# Band gaps across crystals of four elements

We calculate the band gaps of 10 crystals of four elements with G0W0@PBE, running VASP, and collect the results in this table. All structures use geometries that r2SCAN relaxed beforehand. The formula alone fixes the mean atomic mass, so this column is not a calculated result.

\begin{tabular}{lrr}
\hline
crystal & band gap (eV) & mean atomic mass (u) \\
\hline
Ga2InAs2P (Imm2) & 1.201 & 72.5 \\
AlGa2SbAs2 (Cm) & 1.334 & 73.0 \\
Y2ScInN4 (P2/m) & 1.488 & 49.2 \\
GaInCu2O4 (P-3m1) & 1.629 & 47.0 \\
Al2Ga4As3P3 (Pm) & 1.704 & 54.2 \\
AlInCu2O4 (P-3m1) & 1.860 & 41.6 \\
Na2BiSbO6 (R3) & 3.282 & 47.3 \\
YScGa4N6 (Cm) & 3.680 & 41.4 \\
ZrHf2TiO8 (P-42m) & 5.289 & 52.0 \\
YAl2GaO6 (R3) & 6.253 & 30.9 \\
\hline
\end{tabular}

In most cases, a crystal whose band gap is larger has a lower mean atomic mass. Compare ZrHf2TiO8 with GaInCu2O4: ZrHf2TiO8 has a larger band gap (5.289 eV against 1.629 eV), and still its mean atomic mass is higher (52.0 u against 47.0 u). YAl2GaO6 has the largest band gap in the table, at 6.253 eV, and Ga2InAs2P has the smallest, at 1.201 eV.